We calculated the mean nearest-neighbour distance and transverse speed of sound of 19 crystals of space group C2 that contain tellurium. The method was PET-MAD-S 1.6, and the program was UPET. The mean atomic mass is not a calculated result. It follows directly from the chemical formula.

<table>
<tr><th>crystal</th><th>mean atomic mass (u)</th><th>mean nearest-neighbour distance (Å)</th><th>transverse speed of sound (km/s)</th></tr>
<tr><td>Mg4CdHg5Te10</td><td>124.43</td><td>2.813</td><td>1.34</td></tr>
<tr><td>Cd2Hg3Te4Se</td><td>141.60</td><td>2.761</td><td>1.35</td></tr>
<tr><td>CuAg3Hg2Sn2Te8</td><td>127.91</td><td>2.725</td><td>1.38</td></tr>
<tr><td>Cd4Hg2Te4SeS</td><td>122.69</td><td>2.720</td><td>1.44</td></tr>
<tr><td>In2Ag2Te3S</td><td>107.53</td><td>2.630</td><td>1.51</td></tr>
<tr><td>In2Ag2TeS3</td><td>83.64</td><td>2.540</td><td>1.54</td></tr>
<tr><td>Cu3AgHg2Sn2Te8</td><td>122.37</td><td>2.654</td><td>1.59</td></tr>
<tr><td>Mg2ZnCd2HgTe6</td><td>108.75</td><td>2.747</td><td>1.65</td></tr>
<tr><td>Cd6TeS5</td><td>80.20</td><td>2.568</td><td>1.73</td></tr>
<tr><td>CaAlInTe2S2</td><td>71.60</td><td>2.461</td><td>1.79</td></tr>
<tr><td>Zn2GaIn3Te8</td><td>111.84</td><td>2.690</td><td>1.80</td></tr>
<tr><td>AlInHgTe2S2</td><td>94.53</td><td>2.456</td><td>1.80</td></tr>
<tr><td>ZnCdCu4Ge2Te8</td><td>99.88</td><td>2.594</td><td>1.90</td></tr>
<tr><td>Zn2Ga3InTe8</td><td>105.40</td><td>2.658</td><td>1.93</td></tr>
<tr><td>MgAlInTe2S2</td><td>69.35</td><td>2.435</td><td>2.09</td></tr>
<tr><td>ZnAlInTe2S2</td><td>75.21</td><td>2.421</td><td>2.16</td></tr>
<tr><td>Ga2Cu2Te3S</td><td>85.17</td><td>2.413</td><td>2.19</td></tr>
<tr><td>Ga2Cu2TeS3</td><td>61.29</td><td>2.335</td><td>2.50</td></tr>
<tr><td>Al2Cu2TeS3</td><td>50.60</td><td>2.323</td><td>2.75</td></tr>
</table>

There is an inverse tendency between mean nearest-neighbour distance and transverse speed of sound. Crystals with a larger mean nearest-neighbour distance mostly show a lower transverse speed of sound. The trend does not hold for Zn2GaIn3Te8 and In2Ag2TeS3. Zn2GaIn3Te8 has a larger mean nearest-neighbour distance than In2Ag2TeS3 (2.690 Å and 2.540 Å). Its transverse speed of sound of 1.80 km/s is still higher than the 1.54 km/s of In2Ag2TeS3. Zn2Ga3InTe8 and Cd6TeS5 likewise depart from the tendency. Of the two, Zn2Ga3InTe8 has the larger mean nearest-neighbour distance (2.658 Å against 2.568 Å). Its transverse speed of sound (1.93 km/s) is still higher than that of Cd6TeS5 (1.73 km/s). Averaged over the 7 crystals that contain mercury, the transverse speed of sound is 1.51 km/s. Averaged over the rest, it is 1.99 km/s. The transverse speed of sound of Al2Cu2TeS3 is the highest in this set, at 2.75 km/s. At the other end, Mg4CdHg5Te10 has a transverse speed of sound of 1.34 km/s.